Calculated mean nearest-neighbour distance and elastic constant C33 for crystals that contain aluminium

The table lists the mean nearest-neighbour distance and elastic constant C33 of 10 crystals that contain aluminium, calculated with PET-OMAD-S in UPET.

| crystal | structure | mean nearest-neighbour distance (Å) | C33 (GPa) |
|---|---|---|---|
| YAl3Ga2N6 | P3m1 | 1.94 | 310.64 |
| Al2GaIn3N6 | P3m1 | 2.00 | 328.93 |
| Zr3Hf3Al6C10 | P3m1 | 2.13 | 350.42 |
| AlGa3P3N | R3m | 2.13 | 197.58 |
| Al2GaAs2N | I-4m2 | 2.21 | 99.97 |
| Hf4AlC3 | P6_3/mmc | 2.34 | 266.47 |
| AlIn3As4 | P-4m2 | 2.57 | 76.78 |
| Al2Mo | I4_1/amd | 2.61 | 214.34 |
| Li4Al2CdPd | R3m | 2.61 | 119.59 |
| ScAl2Sb3 | P-6m2 | 2.84 | 96.98 |

Crystals with a larger mean nearest-neighbour distance tend to have a lower elastic constant C33. Despite a mean nearest-neighbour distance of 2.61 Å, larger than the 2.21 Å of Al2GaAs2N, Al2Mo has an elastic constant C33 of 214.34 GPa, which is higher than the 99.97 GPa of Al2GaAs2N. Here too the tendency fails, for Zr3Hf3Al6C10 and YAl3Ga2N6. Zr3Hf3Al6C10 has the larger mean nearest-neighbour distance (2.13 Å against 1.94 Å), and still its elastic constant C33 is higher (350.42 GPa against 310.64 GPa for YAl3Ga2N6).

Calculations of this kind do not show whether all of these crystals can be made, and some exist only on paper.